Films with (11-20) faces and their ionisation energy, electron affinity and band gap

We calculated ionisation energy, electron affinity and band gap for 8 films with (11-20) faces with RPBE, using VASP, and put the results in the table below. For the structures, we started from ones relaxed with PBEsol.

```
crystal          crystal structure             film  ionisation energy (eV)  electron affinity (eV)  band gap (eV)
AlCuO2(11-20)             P6_3/mmc            7.1 Å                     4.4                    2.83          1.577
SnPb2Se3(11-20)              P-3m1            4.3 Å                     4.5                    3.16          1.302
AlGaBi2(11-20)                P3m1            4.5 Å                     4.6                    3.44          1.159
AlBSbAs(11-20)                 R3m            7.7 Å                     4.9                    4.27          0.597
Si3Ge(11-20)                   R3m  3.9 Å, H-capped                     5.0                    2.82          2.184
GaInTe2(11-20)                R-3m            4.2 Å                     5.1                    4.54          0.514
Al2AsP(11-20)                  R3m            7.9 Å                     5.5                    4.22          1.269
ScAlO3(11-20)                  R3c           10.1 Å                     6.5                    2.49          3.988
```

Electron affinity and band gap mostly pull in opposite directions in this table. Al2AsP(11-20) and AlGaBi2(11-20) don't follow the trend. The electron affinity of Al2AsP(11-20) is 4.22 eV, that of AlGaBi2(11-20) 3.44 eV, yet Al2AsP(11-20) has the larger band gap: 1.269 eV against 1.159 eV. Of all the crystals listed, ScAlO3(11-20) comes out with the largest band gap, 3.988 eV, while GaInTe2(11-20) has the smallest, 0.514 eV.